The following table reports calculated band gaps for 11 crystals that contain oxygen, obtained with PBE in Quantum ESPRESSO 7.5. The geometries underlying these results were relaxed with PBEsol in a preceding step. The mean atomic mass is included for reference and is fixed by the formula, independent of the calculations.

| crystal | structure | band gap (eV) | mean atomic mass (u) |
|---|---|---|---|
| ZrHf3O8 | I-42m | 4.5 | 62.89 |
| Hf2GeO6 | C222 | 4.5 | 58.40 |
| SrZrO3 | Pnma | 3.8 | 45.37 |
| ZrO2 | rutile | 3.7 | 41.07 |
| KLaHf2O6 | Amm2 | 3.7 | 63.10 |
| ZrTi2SnO8 | Pmm2 | 2.4 | 36.14 |
| K2Y2S3O | Pm | 2.3 | 46.02 |
| HfGeO4 | Cmmm | 1.8 | 52.52 |
| AlRuBi2O6 | P4/mmm | 0.0 | 64.20 |
| NbO2 | rutile | 0.0 | 41.63 |
| Mo2S3O3 | C2/m | 0.0 | 42.01 |

A mean band gap of 3.6 eV is found for the 4 crystals that contain hafnium, and one of 1.7 eV for all others. Across the crystals listed, the band gap gives no reliable indication of the mean atomic mass. It is well established that PBE tends to give band gaps smaller than those measured.